For 20 point defects in crystals that contain copper, the defect formation energy and density of states near the Fermi level were calculated with PBEsol using GPAW, and the results are collected in the following table.

```
crystal,crystal structure,defect,defect formation energy (eV),DOS within 0.4 eV of the Fermi level (states/eV per atom)
Ba2CuHgO4,P4/mmm,"Hg interstitial, cell of 33 atoms",1.18,0.1
Ba2LaTlCu2O7,Pmm2,"O vacancy (site 1 of 4), cell of 25 atoms",2.77,0.1
Al5CuWMo,P4/mmm,"Cu vacancy, cell of 31 atoms",1.48,0.2
Mg3Cu2As2Te,P4/mmm,"Cu interstitial, cell of 33 atoms",0.37,0.2
Al3Cu3AgPt5,P2/m,"Cu-on-Al antisite (next to 4 Cu and 8 Pt), cell of 24 atoms",1.67,0.2
Al3NiCuPt,I4/mmm,"Pt-on-Ni antisite (site 2 of 2), cell of 24 atoms",-0.53,0.3
Cu,fcc,"O interstitial, cell of 28 atoms",0.54,0.3
ZrCuSiP,P4/nmm,"Si-on-Cu antisite, cell of 32 atoms",2.24,0.3
Cu2AgPd,P4/mmm,"Cu-on-Ag antisite, cell of 32 atoms",-0.09,0.3
MgCu4Sn,F-43m,"Mg vacancy, cell of 23 atoms",1.82,0.3
Cu2AuSn3,P6_3/mmc,"Au vacancy, cell of 35 atoms",1.09,0.3
Al8NiCuMo2,P4/mmm,"Cu-on-Mo antisite (next to 8 Al and 2 Cu), cell of 24 atoms",1.91,0.4
TlCu2Te2,I4/mmm,"Cu-on-Tl antisite, cell of 25 atoms",1.44,0.4
Cu3Pd,P4/mmm,"Pd-on-Cu antisite (site 2 of 2), −2% biaxial strain in the (001) plane, cell of 32 atoms",0.20,0.4
NiCu7,Fm-3m,"Cu vacancy (next to 12 Cu), cell of 31 atoms",1.21,0.4
TaAl7CuMo2,Cm,"Mo vacancy (next to 9 Al and 3 Cu), cell of 32 atoms",0.85,0.4
Al4CuRu,R-3m,"Ru-on-Cu antisite, cell of 24 atoms",-0.10,0.4
YCu5,P6/mmm,"Y vacancy, cell of 35 atoms",2.19,0.5
CuAgRu,I4mm,"C interstitial, cell of 28 atoms",3.69,0.8
CoCuAg2,Cm,"Cu vacancy (next to 5 Ag, 2 Co and 5 Cu), cell of 23 atoms",1.12,0.9
```

Among all entries, the highest defect formation energy is found for the C interstitial in CuAgRu and the lowest defect formation energy for the Pt-on-Ni antisite in Al3NiCuPt, with values of 3.69 eV and -0.53 eV respectively. Neither a rising nor a falling tendency of the defect formation energy with the density of states near the Fermi level can be made out in these data. The defects are neutral, and their energies refer to atoms exchanged with the pure elements.